# Defect formation energy and density of states near the Fermi level of point defects in crystals that contain selenium

The table below lists the defect formation energy and density of states near the Fermi level of 14 point defects in crystals that contain selenium. All values were calculated with PBE+D3(BJ) in GPAW.

```
crystal     crystal structure                                             defect  defect formation energy (eV)  DOS within 0.4 eV of the Fermi level (states/eV per atom)
TaMoSe4                 P-6m2                       Mo vacancy, cell of 23 atoms                         5.249                                                       0.70
ZrTiSe2S2               P-3m1                       Ti vacancy, cell of 23 atoms                         7.230                                                       0.45
HfTi4Se10               P-3m1         Ti vacancy (site 1 of 2), cell of 44 atoms                         5.929                                                       0.41
HfTaSe4                 P-6m2                       Hf vacancy, cell of 23 atoms                         4.752                                                       0.38
NbWSe2S2                P-6m2                   W interstitial, cell of 25 atoms                         1.386                                                       0.38
NbSn2Se2S4               P3m1                  Sn interstitial, cell of 37 atoms                         0.855                                                       0.36
Pt2TeSe2S                  Pm         Se vacancy (site 1 of 2), cell of 23 atoms                         2.088                                                       0.36
TaWSeS3                  P3m1                 S-on-Se antisite, cell of 24 atoms                        −0.561                                                       0.35
TiMoSe2S2                P3m1  Se-on-S antisite (next to 3 Ti), cell of 24 atoms                         0.569                                                       0.27
TiSnSeS3                   Pm          S vacancy (site 1 of 3), cell of 23 atoms                         1.000                                                       0.26
ZrHfTe2Se2               P3m1                Zr-on-Hf antisite, cell of 24 atoms                        −0.140                                                       0.25
TaNbW2Se8                Pmm2                   O interstitial, cell of 25 atoms                        −1.025                                                       0.25
PtSnSe3S                 P3m1                  Cu interstitial, cell of 25 atoms                         0.748                                                       0.24
TiWMo2Se8               P-6m2         Se vacancy (site 4 of 4), cell of 35 atoms                         3.380                                                       0.21
```

The defect formation energy ranges from −1.025 eV for the O interstitial in TaNbW2Se8 to 7.230 eV for the Ti vacancy in ZrTiSe2S2. As a rule, crystals with a higher density of states near the Fermi level are seen to have a higher defect formation energy as well, although there are exceptions. An exception to this tendency is formed by the S-on-Se antisite in TaWSeS3 and the Se vacancy in TiWMo2Se8. The density of states near the Fermi level of the S-on-Se antisite in TaWSeS3 is higher (0.35 states/eV per atom against 0.21 states/eV per atom), yet its defect formation energy (−0.561 eV) is lower than that of the Se vacancy in TiWMo2Se8 (3.380 eV). A mean defect formation energy of 0.405 eV is found for the 3 crystals that contain niobium, and one of 2.749 eV for all the others. Here the defects carry no charge. Atoms are taken from or given to the pure elements when the energies are calculated.